This table holds calculated density of states near the Fermi level and Fermi velocity for 7 crystals that contain cadmium. The method was PBE+D3(BJ), run in GPAW 26.7.0. Structural relaxation was done first, with PBEsol, not with the method used for the values here. Bear in mind that the mean atomic mass is not a computed value. The formula fixes it.

```
crystal    structure  DOS within 0.2 eV of the Fermi level (states/eV per atom)  mean atomic mass (u)  mean Fermi velocity (×10⁵ m/s)
Mg3Cd     Cu3Au type                                                      0.405                 46.33                            10.4
CdSiP2           R3m                                                      0.275                 50.61                             3.5
LiCd       CsCl type                                                      0.310                 59.67                            11.2
MgGaCd         I-4m2                                                      0.424                 68.81                            11.2
Ca2CdSb         Amm2                                                      0.286                 78.58                             4.8
CdHgS2        P4/mmm                                                      0.249                 94.28                             5.2
CdSnBiSb         R3m                                                      0.172                140.47                             4.8
```

The highest density of states near the Fermi level belongs to MgGaCd, with 0.424 states/eV per atom. The lowest density of states near the Fermi level belongs to CdSnBiSb, with 0.172 states/eV per atom. Here Fermi velocity and density of states near the Fermi level mostly rise together. A higher Fermi velocity usually comes with a higher density of states near the Fermi level. CdHgS2 and Ca2CdSb break the pattern. With 5.2 ×10⁵ m/s against 4.8 ×10⁵ m/s, CdHgS2 has the higher Fermi velocity. Its density of states near the Fermi level of 0.249 states/eV per atom is lower than the 0.286 states/eV per atom of Ca2CdSb.